### Computed Young's modulus, minimum optical phonon frequency and Poisson's ratio of crystals that contain tungsten

Calculated Young's modulus, minimum optical phonon frequency and Poisson's ratio of 9 crystals that contain tungsten are collected in the table. All values were obtained with r2SCAN in the unnamed plane-wave code.

```
crystal   structure  Young's modulus (GPa)  min. optical phonon at Γ (cm⁻¹)  Poisson's ratio
Re2W3          R-3m                  440.9                            122.7            0.286
WMo2Si6        C222                  399.6                            176.2            0.207
ZrVWC2          R3m                  357.9                            116.2            0.251
TaW7          P-4m2                  344.0                            102.9            0.310
W5Mo3           R32                  331.4                            107.5            0.314
TiWGe          I4mm                  266.3                            173.7            0.272
WO3          P4/nmm                  244.8                           -172.4            0.252
Ti3Al2W3        R32                  188.6                             74.4            0.326
Ti3W5           R32                  126.2                             90.9            0.408
```

The Young's modulus spans from 126.2 GPa for Ti3W5 to 440.9 GPa for Re2W3. A higher Young's modulus is, in most cases, accompanied by a higher minimum optical phonon frequency. ZrVWC2 departs from this trend. Its Young's modulus is higher than that of TiWGe (357.9 GPa against 266.3 GPa), yet its minimum optical phonon frequency is lower (116.2 cm⁻¹ against 173.7 cm⁻¹). Where the table lists a negative phonon frequency, the frequency is imaginary, and the structure is unstable in the form considered.